### Computed gap between filled and empty levels and change in volume per atom for sulfur-doped crystals that contain chlorine

For 7 sulfur-doped crystals that contain chlorine I have computed the gap between filled and empty levels and change in volume per atom with PBE+D3(BJ), using the unnamed plane-wave code. The results are collected in the table below.

```
crystal    crystal structure                                                               defect  gap between filled and empty levels (eV)  change in volume (%)
ScCl3                    R-3  S-doped, +1.5% biaxial strain in the (0001) plane, cell of 32 atoms                                      0.80                 −0.24
Ir2Br3Cl3                 Pm                                            S-doped, cell of 32 atoms                                      0.49                 −0.37
HfTiCl8                   P2                                            S-doped, cell of 30 atoms                                      0.74                 −0.39
Ti2BrN2Cl               Pmm2                                            S-doped, cell of 24 atoms                                      0.00                 −0.92
Cd2BrCl3                P3m1                                            S-doped, cell of 24 atoms                                      0.00                 −1.10
VBrCl                     Cm                                            S-doped, cell of 36 atoms                                      0.08                 −1.16
ZrPCl                   P3m1  S-doped, +2.4% biaxial strain in the (0001) plane, cell of 27 atoms                                      0.00                 −1.45
```

The largest change in volume per atom in the table belongs to S-doped ScCl3 and the smallest to S-doped ZrPCl. On the whole, crystals with a larger gap between filled and empty levels also have a larger change in volume per atom, although the rule is not without exceptions. Consider S-doped VBrCl and S-doped Ti2BrN2Cl. The gap between filled and empty levels is 0.08 eV for S-doped VBrCl and 0.00 eV for S-doped Ti2BrN2Cl, so S-doped VBrCl has the larger gap between filled and empty levels. Its change in volume per atom, however, is smaller: −1.16 %, as against −0.92 %.